For 8 crystals that contain nitrogen, I calculated the elastic constant C33, elastic constant C13 and volume per atom with revPBE+D3(BJ), using SIESTA. The values are collected below.

```
crystal         C33 (GPa)  C13 (GPa)  volume per atom (Å³)
H4NF (P6_3mc)        39.0      27.73                 10.21
ZnSiN2 (P3m1)       410.0      85.81                 10.38
ZnSiN2 (R3m)        392.2      95.85                 10.42
ZnGeN2 (P3m1)       300.6      67.96                 11.77
MgGeN2 (R3m)        297.4      53.52                 12.15
ZnSnN2 (P3m1)       217.2      75.25                 13.84
MgSnN2 (R3m)        222.9      56.66                 14.33
Sn3N4 (P6_3/m)      234.3      63.02                 17.15
```

H4NF shows the smallest volume per atom (10.21 Å³), and Sn3N4 the largest (17.15 Å³). In this set of crystals, the volume per atom and the elastic constant C33 do not appear to be related in any clear way. Although the volume per atom is almost identical for H4NF (10.21 Å³) and ZnSiN2 (P3m1) (10.38 Å³), the elastic constant C33 differs markedly: 39.0 GPa against 410.0 GPa.